We ran PET-OMat-S calculations in UPET for 12 crystals of four elements. The table shows the resulting bulk modulus, minimum optical phonon frequency, volume per atom and Young's modulus.

| crystal | bulk modulus (GPa) | min. optical phonon at Γ (cm⁻¹) | volume per atom (Å³) | Young's modulus (GPa) |
|---|---|---|---|---|
| TiTaNbMo3 (Cmm2) | 197.5 | 50.9 | 16.6 | 132.91 |
| VCo6Si3Ge3 (P6mm) | 181.4 | −96.7 | 12.3 | 265.55 |
| TaNbWC3 (Imm2) | 310.1 | 70.2 | 11.1 | 446.59 |
| AlTlSeS (P4/mmm) | 49.8 | −196.5 | 23.4 | 41.80 |
| KNdMgHg (F-43m) | 25.7 | 49.8 | 31.2 | 29.76 |
| LiLaSb2O7 (I-4m2) | 70.5 | 103.5 | 14.2 | 114.97 |
| Ga2InAs2P (I-4m2) | 59.5 | 56.1 | 24.6 | 85.01 |
| GaBPN (P3m1) | 148.4 | 153.8 | 12.0 | 270.87 |
| GaIn7Sb7N (Cm) | 38.2 | 22.1 | 32.4 | 46.11 |
| HfNi2PtSi4 (Pm) | 150.1 | 88.6 | 14.7 | 115.44 |
| Ta2AlCo8Ir (Cm) | 185.0 | 88.0 | 12.2 | 249.88 |
| CoNi2W2Si4 (P3m1) | 176.2 | 95.4 | 14.2 | 141.34 |

GaIn7Sb7N has the largest volume per atom in the table, with 32.4 Å³. TaNbWC3 has the smallest volume per atom, with 11.1 Å³. Crystals with a higher Young's modulus tend to have a smaller volume per atom. Compare TiTaNbMo3 (Young's modulus 132.91 GPa, volume per atom 16.6 Å³) with LiLaSb2O7 (Young's modulus 114.97 GPa, volume per atom 14.2 Å³). TiTaNbMo3 has the higher Young's modulus, yet the larger volume per atom. The mean volume per atom is 12.9 Å³ for the 3 crystals that contain cobalt. It is 20.0 Å³ for the remaining crystals. Check the table for negative frequencies. Each one is an imaginary frequency. When you find one, the structure is not stable in this form. These calculations do not show whether all of these crystals can be made. Some exist only on paper.